We now look at 10 crystals that contain germanium. Their minimum direct gaps, as given below, come from PBE+SOC calculations carried out in VASP 6.6.1. The crystal structures used here had been relaxed beforehand with PBEsol. The mean atomic mass is not a calculated result. It follows directly from the chemical formula.

| crystal | mean atomic mass (u) | minimum direct gap (eV) |
|---|---|---|
| SiGe (zinc blende) | 50 | 1.7 |
| SiGe2 (P3m1) | 58 | 0.4 |
| SiGe (wurtzite) | 50 | 0.4 |
| SiGe (P3m1) | 50 | 0.8 |
| Ge2SnO6 (C2) | 40 | 2.7 |
| Zr4Hf2Ni3Pt3Ge6 (P-4m2) | 107 | 0.3 |
| SiGe3 (Cm) | 61 | 0.4 |
| SiGe9 (Imm2) | 68 | 0.2 |
| SiGe (Cm) | 50 | 0.8 |
| Si4Ge (R-3m) | 37 | 1.2 |

- For the minimum direct gap, the two extremes are Ge2SnO6, at 2.7 eV, and SiGe9, at 0.2 eV.
- There is a general tendency for the mean atomic mass to be lower in crystals whose minimum direct gap is larger.
- Not every pair follows this. Although SiGe (zinc blende) has a larger minimum direct gap than Si4Ge (1.7 eV against 1.2 eV), its mean atomic mass is higher (50 u against 37 u).